We calculated the minimum direct gap, effective electron mass and volume per atom of 11 crystals of three elements with r2SCAN+rVV10, using the unnamed plane-wave code, and collect the results in the table below. Unlike the other columns, the mean atomic mass does not result from the calculations and is obtained from the formula alone.

\begin{tabular}{lrrrr}
\hline
crystal & mean atomic mass (u) & minimum direct gap (eV) & electron mass (mₑ) & volume per atom (Å³) \\
\hline
Cd4HgS5 (Imm2) & 81.1 & 1.08 & 0.12 & 25.142 \\
HfCdN2 (P3m1) & 79.7 & 1.46 & 0.23 & 13.518 \\
CrWO6 (Pm) & 41.5 & 2.80 & 1.65 & 14.309 \\
MgSiO3 (R3c) & 20.1 & 6.58 & 0.43 & 8.319 \\
Y2Zr2O7 (Fd-3m) & 42.9 & 3.36 & 0.74 & 13.028 \\
BaGeO3 (R32) & 51.6 & 1.78 & 0.39 & 13.871 \\
ZnSnS2 (P-6m2) & 62.1 & 1.06 & 0.77 & 27.238 \\
Si6PbC7 (R3m) & 32.8 & 1.10 & 0.38 & 11.292 \\
Ti3Pb2O8 (C2/m) & 52.8 & 2.05 & 1.42 & 13.617 \\
Sc2Ge2O5 (P-3m1) & 35.0 & 1.08 & 0.59 & 12.839 \\
C4S3Br4 (P-1) & 42.2 & 1.58 & 1.39 & 22.429 \\
\hline
\end{tabular}

The largest volume per atom in the table belongs to ZnSnS2 (27.238 Å³) and the smallest volume per atom to MgSiO3 (8.319 Å³). In general, the mean atomic mass increases with the volume per atom, so that a larger volume per atom mostly goes along with a higher mean atomic mass. Comparing C4S3Br4 and HfCdN2 shows a deviation from this behaviour, since C4S3Br4 combines a larger volume per atom (22.429 Å³ against 13.518 Å³) with a mean atomic mass that is lower (42.2 u against 79.7 u). CrWO6 and Y2Zr2O7 provide another counterexample, since CrWO6 combines the larger volume per atom of the two (14.309 Å³ vs. 13.028 Å³) with a mean atomic mass that is lower than that of Y2Zr2O7 (41.5 u vs. 42.9 u). Averaged over the 3 crystals that contain sulfur, the volume per atom is 24.936 Å³, against 12.599 Å³ for the others.